Below are the defect formation energy and maximum shift of a host atom of 17 point defects in crystals that contain zinc. All values come from MACE-MPA-0 calculations run in MACE 0.3.16.

| crystal | crystal structure | defect | defect formation energy (eV) | max. shift of a host atom (Å) |
|---|---|---|---|---|
| Zn2Al3InO8 | Cm | Al vacancy (site 2 of 3), cell of 27 atoms | 10.82 | 0.96 |
| Zn2SnO4 | spinel | Sn vacancy, cell of 27 atoms | 8.31 | 0.23 |
| Mg2ZnO3 | P-3m1 | O vacancy (next to 6 Mg), +1.2% biaxial strain in the (0001) plane, cell of 23 atoms | 7.39 | 0.02 |
| ZnAl2S4 | spinel | Al vacancy, cell of 27 atoms | 6.06 | 0.09 |
| Zn2CdO3 | P6_3mc | Zn vacancy (site 1 of 2), cell of 47 atoms | 4.50 | 0.37 |
| Ti4ZnSiC2 | P-6m2 | Ti vacancy (site 1 of 2), cell of 31 atoms | 4.46 | 0.24 |
| MgZn5O6 | P3m1 | Zn vacancy (site 3 of 5), cell of 35 atoms | 4.41 | 0.49 |
| Zn4SeS3 | P-43m | Se vacancy, cell of 31 atoms | 3.81 | 0.51 |
| MgZn3O4 | Pmm2 | Zn-on-Mg antisite, cell of 32 atoms | 2.38 | 0.02 |
| Zn2TeSe | P3m1 | Te interstitial, cell of 37 atoms | 2.12 | 1.36 |
| ZnCd4Te3S2 | R3m | Cd vacancy (next to 1 S and 3 Te), cell of 29 atoms | 1.83 | 0.35 |
| Mg2ZnCdTe4 | P3m1 | Zn vacancy, cell of 31 atoms | 1.73 | 0.22 |
| ZnO | zinc blende | Zn vacancy, cell of 31 atoms | 1.38 | 0.17 |
| ZnCdTe2 | R3m | Cd-on-Te antisite (next to 3 Cd and 1 Zn), −3% biaxial strain in the (0001) plane, cell of 28 atoms | 1.22 | 0.70 |
| Mg3Zn5O8 | Pm | H interstitial, cell of 33 atoms | 1.11 | 0.40 |
| Zn2Cd3O5 | R-3m | Cd-on-Zn antisite, cell of 30 atoms | 0.58 | 0.12 |
| ZnCuAgPt | Pmm2 | Ag-on-Zn antisite, cell of 32 atoms | 0.49 | 0.17 |

We see no clear link between the maximum shift of a host atom and the defect formation energy for these crystals. The mean maximum shift of a host atom is 0.66 Å for the group of 4 crystals that contain tellurium, against 0.29 Å outside that group.